Here are the calculated ionisation energy and minimum direct gap of 6 films that contain nitrogen. Method: HSE06, run in VASP 6.6.1. The relaxed structures come from PBE.

```
crystal,crystal structure,film,ionisation energy (eV),minimum direct gap (eV)
AlN(11-20),wurtzite,11.0 Å,6.6,4.176
ZnSiN2(010),Pna2_1,9.5 Å,6.9,3.999
AlGaPN(11-20),P3m1,5.3 Å,6.0,2.164
Al2PN(11-20),R3m,5.2 Å,5.8,1.695
ZnGeN2(11-20),R3m,8.1 Å,6.2,1.292
InBPN(11-20),R3m,5.1 Å,5.4,0.876
```

Crystals with a higher ionisation energy mostly have a larger minimum direct gap as well. ZnSiN2(010) and AlN(11-20) break the trend. With 6.9 eV, the ionisation energy of ZnSiN2(010) is higher than the 6.6 eV of AlN(11-20). The minimum direct gap of ZnSiN2(010) is smaller, though: 3.999 eV against 4.176 eV. The ionisation energy is highest for ZnSiN2(010), with 6.9 eV, and lowest for InBPN(11-20), with 5.4 eV.